**Electron affinity, band gap and ionisation energy computed for sheets that contain tin**

For 7 sheets that contain tin, electron affinity, band gap and ionisation energy were calculated with PBEsol+D3 using GPAW and are tabulated below. Before these calculations, each structure was relaxed with PBE+D3(BJ).

```
crystal	form	electron affinity (eV)	band gap (eV)	ionisation energy (eV)
SnS2	2 layers	5.19	1.5	6.65
Mg2SnBr6	2 layers	3.54	2.7	6.26
SnSeS	5 layers	5.26	0.7	5.97
SnPbI4	3 layers	3.95	1.9	5.90
GeSn2Se6	2 layers	5.34	0.3	5.66
BaSnF4	single layer	1.46	4.2	5.61
SnO	2 layers	3.49	0.9	4.44
```

A larger electron affinity tends to go with a smaller band gap, with some exceptions. SnPbI4 is an exception: its electron affinity is larger than that of SnO (3.95 eV against 3.49 eV), yet its band gap is larger (1.9 eV against 0.9 eV).

With electron affinity values of 3.54 eV and 3.49 eV, Mg2SnBr6 and SnO are close, yet their band gap differs clearly: 2.7 eV against 0.9 eV. Of all entries, BaSnF4 has the largest band gap and GeSn2Se6 the smallest band gap, at 4.2 eV and 0.3 eV.